Films with (11-20) faces compared by ionisation energy and surface energy

The table lists the ionisation energy and surface energy of 10 films with (11-20) faces, all calculated with PBEsol in VASP.

| crystal | crystal structure | film | ionisation energy (eV) | surface energy (J/m²) |
|---|---|---|---|---|
| ScGaHgO4(11-20) | R3m | 5.0 Å | 6.79 | 0.7 |
| B5Sb2AsP2(11-20) | R3m | 6.9 Å | 5.11 | 1.3 |
| In2TeC(11-20) | R3m | 5.9 Å | 4.66 | 0.6 |
| Pb2SeS(11-20) | P3m1 | 10.1 Å | 4.45 | 0.2 |
| InBSbN(11-20) | R3m | 3.6 Å | 4.82 | 0.5 |
| MgSiO3(11-20) | R3c | 7.3 Å | 6.82 | 1.3 |
| AlBN2(11-20) | P3m1 | 4.3 Å | 4.98 | 1.6 |
| AlGa2InSb4(11-20) | P3m1 | 11.0 Å | 4.77 | 0.5 |
| BaSrPI(11-20) | R3m | 6.9 Å | 3.09 | 0.6 |
| Al2O3(11-20) | R-3 | 9.6 Å | 7.34 | 1.9 |

On the whole, the crystals with the higher ionisation energy also have the higher surface energy. The tendency fails for ScGaHgO4(11-20) against AlBN2(11-20): the ionisation energy of ScGaHgO4(11-20) is higher (6.79 eV versus 4.98 eV), and still its surface energy is lower (0.7 J/m² versus 1.6 J/m²). The mean ionisation energy comes to 6.98 eV for the 3 crystals that contain oxygen, against 4.55 eV for the rest. Of all entries, Al2O3(11-20) shows the highest ionisation energy (7.34 eV), while BaSrPI(11-20) shows the lowest ionisation energy (3.09 eV).